Let's look at 13 crystals that contain barium. We use GPAW with LDA to calculate their band gaps, and the table sums them up. Before these calculations, we relax the crystal structures with a different method, rev-vdW-DF2. One column is not a calculated result: the mean atomic mass, which we read off the formula.

```
crystal      structure  band gap (eV)  mean atomic mass (u)
BaSn2PbF8         C2/m          3.838                  61.2
BaSnF4          P4/nmm          3.421                  55.3
Ba2Ge2Se3S3       C2/m          0.000                  75.3
BaGeBr4         P4/nmm          2.167                  88.3
BaGeCl4         P4/nmm          2.774                  58.6
BaO             P4/nmm          3.388                  76.7
BaGeF4          P4/nmm          3.821                  47.7
BaGeH4          P4/nmm          0.000                  35.7
Ba2TaBiO6         Pmm2          1.807                  76.1
BaCSNCl         P2_1/m          3.840                  46.2
BaLaC12         P4/mmm          0.000                  30.0
BaPb2C2O6F2       R-3m          3.984                  54.6
BaSn2O3         P4/nmm          0.000                  70.5
```

Band gap goes up and down with no clear relation to mean atomic mass in these crystals.